Volumes per atom of crystals of four elements

For 18 crystals of four elements, the volumes per atom were calculated with CHGNet 0.3.0, using the chgnet package. The results are given in the following table. The mean atomic mass in the table is not a result of the calculations. It follows directly from the chemical formula. It should be recorded that calculations of this type do not settle whether the crystals can be made, and some have not been made.

```
crystal               volume per atom (Å³)  mean atomic mass (u)
AlGaB4N6 (Pm)                         7.53                    19
TiV2WO8 (Pm)                         11.06                    38
Al4CN2O (I-42m)                      11.16                    20
MgZnTe2O8 (P2)                       11.52                    39
Hf2VWO8 (Cmmm)                       12.17                    60
TiCo6Si3Ge3 (P3m1)                   12.40                    54
ScZn4InO7 (P6_3/mmc)                 12.81                    41
BaZrFe2O6 (R3)                       12.99                    44
MgMoPb2O6 (I4/m)                     13.15                    63
Ba2MgWO6 (Fm-3m)                     13.93                    58
ZrNbPb2O6 (P4/mmm)                   14.41                    69
MgCd2CoO4 (R3m)                      14.54                    47
BaAl2B2O7 (R32)                      15.40                    27
La2TiBiO6 (R3)                       15.97                    63
Mg2CdHg3O6 (R3)                      16.02                    72
MgCd2HgO4 (R3m)                      16.28                    64
Ba2TaBiO6 (C2/m)                     16.29                    76
Sr2RuS2O2 (I4/mmm)                   18.09                    53
```

- The largest volume per atom in the table is that of Sr2RuS2O2, at 18.09 Å³, and the smallest is that of AlGaB4N6, at 7.53 Å³.
- In general, the mean atomic mass is higher where the volume per atom is larger.
- One departure from this concerns BaAl2B2O7 and Hf2VWO8. Although the volume per atom of BaAl2B2O7 is larger, at 15.40 Å³ against 12.17 Å³, its mean atomic mass is lower, at 27 u against 60 u.
- A further exception concerns Sr2RuS2O2 and ZrNbPb2O6. Sr2RuS2O2 has the larger volume per atom of the two (18.09 Å³ against 14.41 Å³), yet its mean atomic mass is lower than that of ZrNbPb2O6 (53 u against 69 u).
- For the 3 entries that contain aluminium, the mean volume per atom comes to 11.36 Å³. The rest of the table averages 14.11 Å³.